Here 12 crystals that contain indium are compared by their formation energy and minimum optical phonon frequency, each value calculated with PBE as implemented in VASP.

```
crystal         structure  formation energy (eV/atom)  min. optical phonon at Γ (cm⁻¹)
In2Bi              P6/mmm                        0.06                            −39.1
Al3In2Sb4As           R3m                       −0.14                             26.9
LiInTe2               R3m                       −0.58                             31.4
Ga2In3As4P            R3m                       −0.26                             33.0
In3SbAsP             Imm2                       −0.17                             42.6
InAgS2               R-3m                       −0.34                             55.9
AlInAs2               R3m                       −0.34                             56.1
InAgSn       half-Heusler                        0.10                             62.5
AlGaIn2AsP3          Pmm2                       −0.34                             64.1
Mg2InTl             F-43m                        0.04                             72.7
InAgO        half-Heusler                       −0.25                             94.5
InNiCuAg            F-43m                        0.06                            114.2
```

Within this table, formation energy and minimum optical phonon frequency show no clear relation. The formation energy ranges from −0.58 eV/atom for LiInTe2 up to 0.10 eV/atom for InAgSn. In the table, a negative frequency stands for an imaginary one. An imaginary frequency means that the structure is not stable in this form. These calculations say nothing about whether each crystal can be made, and some are known only on paper.